## Computed volume per atom and density of crystals of space group P3m1

Calculated volume per atom and density for 13 crystals of space group P3m1 are given in the table. The calculations used PET-OMat-S as implemented in UPET. For clarity, the mean atomic mass is derived from the formula and is not a calculated result.

| crystal | volume per atom (Å³) | mean atomic mass (u) | density (g/cm³) |
|---|---|---|---|
| AuBiTe2 | 37.9 | 165 | 7.25 |
| Al3Sb2P | 26.9 | 59 | 3.66 |
| Cd2SnTeSe2 | 26.7 | 105 | 6.51 |
| La2InAu2Ge | 25.3 | 143 | 9.39 |
| K3NaAu8 | 23.0 | 143 | 10.31 |
| BaGaGeH | 21.8 | 70 | 5.36 |
| Al3In3As4N2 | 21.7 | 63 | 4.81 |
| Al2PN | 15.3 | 25 | 2.69 |
| NbSi3Ge2C2 | 14.8 | 43 | 4.85 |
| Si3C | 14.8 | 24 | 2.71 |
| B3AsP2 | 12.5 | 28 | 3.75 |
| Ti2TaSiC2 | 12.4 | 55 | 7.34 |
| MgCu2O3 | 11.8 | 33 | 4.67 |

Crystals with a higher mean atomic mass tend to have a larger volume per atom as well, although the trend is not strict. An exception is Ti2TaSiC2: its mean atomic mass (55 u) is higher than that of Al2PN (25 u), yet its volume per atom (12.4 Å³) is smaller than that of Al2PN (15.3 Å³). Likewise, K3NaAu8 has a higher mean atomic mass than Al3Sb2P (143 u compared with 59 u), while the volume per atom of K3NaAu8, 23.0 Å³, is smaller than the 26.9 Å³ found for Al3Sb2P. Averaged over the 3 crystals that contain gold, the volume per atom is 28.7 Å³. For the rest of the table the mean is 17.9 Å³. MgCu2O3 shows the smallest volume per atom (11.8 Å³), and AuBiTe2 the largest (37.9 Å³).